Computed minimum direct gaps of crystals that contain oxygen

The table lists the minimum direct gaps of 9 crystals that contain oxygen, calculated with G0W0@PBE in VASP. Structures: relaxed with PBE before these calculations. The mean atomic mass follows directly from the formula and was not calculated.

| crystal | minimum direct gap (eV) | mean atomic mass (u) |
|---|---|---|
| NaLiV2O4 (P-3m1) | 1.7 | 24 |
| NaNbO2 (P6_3/mmc) | 2.4 | 37 |
| KNbO3 (cubic perovskite) | 3.1 | 36 |
| In2SiGeO7 (Cm) | 4.0 | 40 |
| Ba2NbAlO6 (Fm-3m) | 4.4 | 49 |
| ScTaO4 (P2_1) | 4.6 | 48 |
| LaTiSbO6 (P312) | 4.7 | 45 |
| SnCO4 (I-4) | 5.2 | 32 |
| GeO2 (P6_222) | 5.8 | 35 |

The minimum direct gap is largest for GeO2 (5.8 eV) and smallest for NaLiV2O4 (1.7 eV). In this table, mean atomic mass and minimum direct gap show no clear relation.